**Calculated density of states near the Fermi level, Drude plasma energy and c-axis product of resistivity and mean free path of crystals that contain ruthenium**

For 17 crystals that contain ruthenium, I computed the density of states near the Fermi level, Drude plasma energy and c-axis product of resistivity and mean free path with the unnamed code at the r2SCAN level, and the results are collected in the following table.

| crystal | structure | DOS within 0.2 eV of the Fermi level (states/eV per atom) | Drude plasma energy (eV) | c-axis product of resistivity and mean free path (×10⁻¹⁶ Ω m²) |
|---|---|---|---|---|
| AlGaRu2 | P4/mmm | 0.80 | 7.4 | 6.1 |
| AgRh2Ru | P3m1 | 1.31 | 5.8 | 10.5 |
| TiAl2Ru3 | P-3m1 | 0.56 | 4.6 | 12.2 |
| Al4CuRu | I422 | 0.46 | 5.9 | 17.5 |
| Ru3MoSi2 | P4/mmm | 0.35 | 5.7 | 33.8 |
| NiRu | R-3m | 1.18 | 7.7 | 5.0 |
| HfTaNbRu3 | P4mm | 0.78 | 4.3 | 8.5 |
| Ru4SiGe | P4/mmm | 1.21 | 6.9 | 5.9 |
| AlRu | P3m1 | 0.57 | 4.2 | 23.3 |
| NiRhRu2 | P3m1 | 1.12 | 6.6 | 6.1 |
| NiCuRu2 | P3m1 | 1.03 | 5.6 | 8.7 |
| PtRu2 | P-62m | 1.17 | 5.7 | 4.8 |
| Ta2PtRu | I4/mmm | 0.63 | 6.2 | 13.7 |
| Ti2RuMo | P4/mmm | 0.77 | 6.6 | 8.6 |
| LaGaRu | P4/nmm | 0.38 | 2.1 | 41.4 |
| LaRuSi | P4/nmm | 0.70 | 3.5 | 12.5 |
| Al3NiRu2 | P4/mmm | 0.53 | 5.5 | 17.2 |

Of the crystals in the table, AgRh2Ru has the highest density of states near the Fermi level (1.31 states/eV per atom) and Ru3MoSi2 the lowest (0.35 states/eV per atom). A higher density of states near the Fermi level usually goes with a smaller c-axis product of resistivity and mean free path in this table.

The tendency does not hold for AgRh2Ru and AlGaRu2. The density of states near the Fermi level is 1.31 states/eV per atom for AgRh2Ru and 0.80 states/eV per atom for AlGaRu2, so it is higher for AgRh2Ru, whereas the c-axis product of resistivity and mean free path of AgRh2Ru (10.5 ×10⁻¹⁶ Ω m²) is larger than that of AlGaRu2 (6.1 ×10⁻¹⁶ Ω m²). Crystals that contain aluminium, of which there are 5, average 0.58 states/eV per atom in density of states near the Fermi level, while the others average 0.89 states/eV per atom.